**Estimated Vickers hardness and maximum zone-centre phonon frequency without LO shift across crystals of space group P-4m2**

For 6 crystals of space group P-4m2, MACE-MPA-0+D3(BJ) calculations in MACE yield the estimated Vickers hardness and maximum zone-centre phonon frequency without LO shift shown in the table.

| crystal | estimated Vickers hardness (GPa) | max. phonon at Γ, no LO shift (cm⁻¹) |
|---|---|---|
| In2SbP | 3 | 287.96 |
| InAlSb2 | 3 | 293.96 |
| GaIn3Sb2As2 | 3 | 215.06 |
| GaIn3As2P2 | 4 | 328.64 |
| GaAlSb2 | 4 | 300.14 |
| Al3BP2N2 | 11 | 640.06 |

Crystals with a higher maximum zone-centre phonon frequency without LO shift mostly have a higher estimated Vickers hardness as well. Crystals that contain phosphorus, 3 in all, average 418.89 cm⁻¹ in maximum zone-centre phonon frequency without LO shift, against 269.72 cm⁻¹ for the remainder.